**Table of density and volume per atom for crystals of two elements**

For 12 crystals of two elements, the table shows the density and volume per atom. These were obtained from PBEsol+D3 calculations in Quantum ESPRESSO. The mean atomic mass is not a result of the calculations. It follows from the formula.

\begin{tabular}{lrrr}
\hline
crystal & mean atomic mass (u) & density (g/cm³) & volume per atom (Å³) \\
\hline
SnTe (rock salt) & 123.16 & 6.7 & 30.4 \\
SiTe2 (CdI2 type) & 94.43 & 6.0 & 26.2 \\
MgS (zinc blende) & 28.18 & 2.1 & 22.1 \\
PtTe (R-3m) & 161.34 & 12.4 & 21.6 \\
PtSe2 (CdI2 type) & 117.67 & 10.4 & 18.8 \\
WMo (Cmmm) & 139.90 & 15.2 & 15.2 \\
TaRu (P4/mmm) & 141.01 & 15.4 & 15.2 \\
TiAl3 (I4/mmm) & 32.20 & 3.5 & 15.2 \\
TiPd (P4/mmm) & 77.14 & 8.7 & 14.7 \\
MnPt3 (Cu3Au type) & 160.04 & 18.7 & 14.2 \\
NiPt (P4/mmm) & 126.89 & 16.7 & 12.6 \\
LiF (rock salt) & 12.97 & 2.8 & 7.8 \\
\hline
\end{tabular}

The density is highest for MnPt3, with 18.7 g/cm³. It is lowest for MgS, with 2.1 g/cm³. Most crystals with a higher mean atomic mass also have a higher density. The rule is not strict. Compare PtTe with NiPt. The mean atomic mass is higher for PtTe (161.34 u) than for NiPt (126.89 u). Still, the density of PtTe is lower, at 12.4 g/cm³ against 16.7 g/cm³. The atoms of PtTe occupy more space than those of NiPt, at 21.6 Å³ against 12.6 Å³ per atom. This outweighs their greater mass. So PtTe is the less dense crystal. If only the 4 crystals that contain platinum are counted, the mean density is 14.6 g/cm³. The other crystals give a mean of 7.5 g/cm³.